### Calculated maximum shift of a host atom and outward shift of the neighbours of point defects in crystals that contain titanium

In this section I turn to 11 point defects in crystals that contain titanium. Their maximum shift of a host atom and outward shift of the neighbours, as listed below, come from calculations with MEAM that I carried out in LAMMPS 22 Jul 2025.

| crystal | crystal structure | defect | max. shift of a host atom (Å) | mean outward shift of neighbours (Å) |
|---|---|---|---|---|
| TiN | I4/mmm | N vacancy, −4.5% biaxial strain in the (001) plane, cell of 31 atoms | 0.167 | 0.1 |
| TiAl2 | Cmmm | Ti-on-Al antisite (site 1 of 3), cell of 36 atoms | 0.014 | 0.0 |
| Ti2AlN3 | C2/m | N vacancy (site 3 of 4), cell of 35 atoms | 0.082 | 0.0 |
| Ti3Pt | Pm-3n | Pt-on-Ti antisite, cell of 32 atoms | 0.049 | 0.0 |
| TiAl3 | C2/m | Ti-on-Al antisite (next to 7 Al and 5 Ti), cell of 24 atoms | 0.036 | 0.0 |
| TiAlNi2 | Heusler | Al vacancy, cell of 31 atoms | 0.243 | -0.2 |
| TiAlNi6 | P4/mmm | Ti vacancy, cell of 31 atoms | 0.031 | 0.0 |
| Ti4Al11Ni | P4mm | Al vacancy (site 7 of 7), cell of 31 atoms | 0.074 | 0.0 |
| TiPt3 | Cmmm | Pt vacancy (site 1 of 2), −0.5% biaxial strain in the (110) plane, cell of 31 atoms | 0.039 | 0.0 |
| TiPt8 | I4/mmm | Pt vacancy (next to 10 Pt and 2 Ti), cell of 26 atoms | 0.050 | 0.0 |
| TiPt | Pmma | Ti vacancy, cell of 31 atoms | 0.038 | 0.0 |

No crystal in the table exceeds the Al vacancy in TiAlNi2 in maximum shift of a host atom (0.243 Å), and none falls below the Ti-on-Al antisite in TiAl2 (0.014 Å). I can see no clear relation between outward shift of the neighbours and maximum shift of a host atom in this table.